# Crystals that contain indium: minimum direct gap, mean nearest-neighbour distance and density

This entry covers 10 crystals that contain indium. Their minimum direct gap, mean nearest-neighbour distance and density come from PBE calculations run in Quantum ESPRESSO 7.5. The mean atomic mass in the table is not a calculated result. It follows directly from the formula.

```
crystal     structure  minimum direct gap (eV)  mean atomic mass (u)  mean nearest-neighbour distance (Å)  density (g/cm³)
LiInSe2        Pna2_1                     1.62                    70                                2.583             4.28
AlIn5P6          P3m1                     0.70                    66                                2.523             4.29
Lu2InN3          Immm                     1.63                    84                                2.340            10.63
Sc2GaInN4        P2/m                     1.87                    41                                2.232             5.99
Sc2Ga3InN6       P3m1                     0.96                    41                                2.201             6.32
Al2InN3         P-3m1                     2.69                    35                                2.114             5.86
GaInCd2O5    P6_3/mmc                     0.30                    54                                2.102             6.43
GaIn2N3        Cmc2_1                     0.20                    57                                2.072             6.53
VInO4            P2/c                     1.60                    38                                1.847             5.61
InB3N4          P-6m2                     0.21                    25                                1.623             3.76
```

- The mean nearest-neighbour distance mostly rises along with the mean atomic mass.
- It does not hold for GaIn2N3 and Sc2GaInN4. Here the crystal with the higher mean atomic mass, GaIn2N3 (57 u against 41 u), is also the one whose mean nearest-neighbour distance is smaller (2.072 Å against 2.232 Å).
- Of all the crystals listed, LiInSe2 comes out with the largest mean nearest-neighbour distance (2.583 Å), while InB3N4 has the smallest (1.623 Å).